The following table holds calculated defect formation energy and maximum shift of a host atom for 15 point defects in crystals that contain germanium. The calculations used PBE and were run in GPAW 26.7.0.

```
crystal	crystal structure	defect	defect formation energy (eV)	max. shift of a host atom (Å)
SiGe2	Imm2	Si-on-Ge antisite (next to 4 Ge), cell of 30 atoms	-0.01	0.046
LiGeB4	Pmmm	Li-on-Ge antisite, cell of 24 atoms	-1.74	0.089
Si5Ge	P3m1	Li interstitial, cell of 25 atoms	0.36	0.090
Si7Ge	I-42m	Si vacancy (site 3 of 3), cell of 31 atoms	3.40	0.162
NbGe2	P6_222	Ge vacancy, cell of 26 atoms	1.69	0.178
W3Si4Ge2	Fmm2	Ge vacancy, cell of 26 atoms	1.76	0.202
KAgGeF6	F-43m	K vacancy, cell of 35 atoms	4.97	0.212
SiGe3	P-4m2	Si vacancy, cell of 31 atoms	2.65	0.223
Si2Ge	Pm	Ge vacancy (site 4 of 4), cell of 23 atoms	3.01	0.294
Si5Ge3	Cm	Ge vacancy (site 3 of 3), cell of 31 atoms	3.42	0.327
Zr2SiGeO8	I-4	O vacancy (next to 1 Ge), cell of 23 atoms	3.52	0.343
SiGe	Cm	Si vacancy (site 4 of 4), cell of 31 atoms	2.76	0.454
GeS2	I-42d	Ge vacancy, cell of 23 atoms	3.19	0.946
Ge3N4	I-43d	Ge interstitial, cell of 29 atoms	7.31	1.118
SrGe2	CdI2 type	Sr interstitial, cell of 28 atoms	3.12	1.602
```

The highest defect formation energy in the table belongs to the Ge interstitial in Ge3N4, the lowest defect formation energy to the Li-on-Ge antisite in LiGeB4. The defect formation energy and the maximum shift of a host atom mostly rise together: crystals with a higher defect formation energy usually show a larger maximum shift of a host atom. Compare the K vacancy in KAgGeF6 and the Si vacancy in SiGe: the first has the higher defect formation energy, 4.97 eV against 2.76 eV, but its maximum shift of a host atom is smaller, 0.212 Å against 0.454 Å. Energies of the neutral defects are referred to the pure elements, with which the atoms are exchanged.